The table lists the volume per atom, elastic constant C13, elastic constant C12 and elastic constant C44 of 9 crystals of space group R3m that contain silicon. All values were calculated with PET-OMAD-S in UPET.

| crystal | volume per atom (Å³) | C13 (GPa) | C12 (GPa) | C44 (GPa) |
|---|---|---|---|---|
| Ta3Al2Si2C3 | 12.706 | 107 | 108.69 | 86.0 |
| ZrNbSiC | 14.764 | 120 | 104.83 | 47.6 |
| HfNbSiC | 14.516 | 127 | 111.72 | 43.7 |
| TiNbSiC | 13.273 | 121 | 112.12 | 41.2 |
| Si6SnPb | 23.623 | 41 | 49.20 | 30.0 |
| Si3Ge2Sn3 | 25.850 | 34 | 39.04 | 26.1 |
| Si5Sn3 | 25.040 | 36 | 43.13 | 24.9 |
| Si7Ge3Sn4 | 24.222 | 43 | 40.40 | 19.9 |
| Cd4HgRh2Si | 19.167 | 57 | 89.43 | 12.7 |

Look at the elastic constant C12 and the volume per atom side by side. Where the elastic constant C12 is higher, the volume per atom is mostly smaller. One exception is HfNbSiC against Ta3Al2Si2C3. HfNbSiC has the higher elastic constant C12 (111.72 GPa against 108.69 GPa). Yet its volume per atom is larger: 14.516 Å³ against 12.706 Å³.